### Table: volume per atom and density of crystals that contain aluminium

This entry records the volume per atom and density of 12 crystals that contain aluminium. The values came from LDA calculations run in SIESTA. Unlike the other columns, the mean atomic mass followed directly from the formula.

| crystal | mean atomic mass (u) | volume per atom (Å³) | density (g/cm³) |
|---|---|---|---|
| TiAlN2 (P4/mmm) | 25.72 | 8.77 | 4.9 |
| Ti2AlCuO6 (P4/mmm) | 28.23 | 10.50 | 4.5 |
| AlNi3 (Pmmn) | 50.77 | 10.63 | 7.9 |
| TiAl2Bi3O9 (P4/mmm) | 58.18 | 10.95 | 8.8 |
| Al4SnC2 (R3m) | 35.81 | 15.05 | 4.0 |
| Al7Cu (Cmmm) | 31.55 | 15.09 | 3.5 |
| CsAlO2 (Fd-3m) | 47.97 | 16.18 | 4.9 |
| ScAl3 (Cu3Au type) | 31.48 | 16.39 | 3.2 |
| Al3Ga2InAs6 (Pm) | 65.40 | 23.27 | 4.7 |
| AlGa3In2As6 (P31m) | 76.28 | 24.22 | 5.2 |
| AlSe (R3m) | 52.98 | 24.36 | 3.6 |
| AlGaBiAs (P3m1) | 95.15 | 26.72 | 5.9 |

The volume per atom ranged from 8.77 Å³ for TiAlN2 up to 26.72 Å³ for AlGaBiAs. A higher mean atomic mass tended to go with a larger volume per atom in this table.

One case ran the other way: AlNi3, with the higher mean atomic mass (50.77 u against 31.48 u for ScAl3), had a volume per atom of 10.63 Å³, smaller than the 16.39 Å³ of ScAl3. Another exception was found for TiAl2Bi3O9 and CsAlO2. TiAl2Bi3O9 showed a higher mean atomic mass than CsAlO2, 58.18 u against 47.97 u, while its volume per atom was smaller, 10.95 Å³ against 16.18 Å³. For the 3 crystals that contain gallium, the mean volume per atom came to 24.74 Å³. For the remaining crystals it came to 14.21 Å³.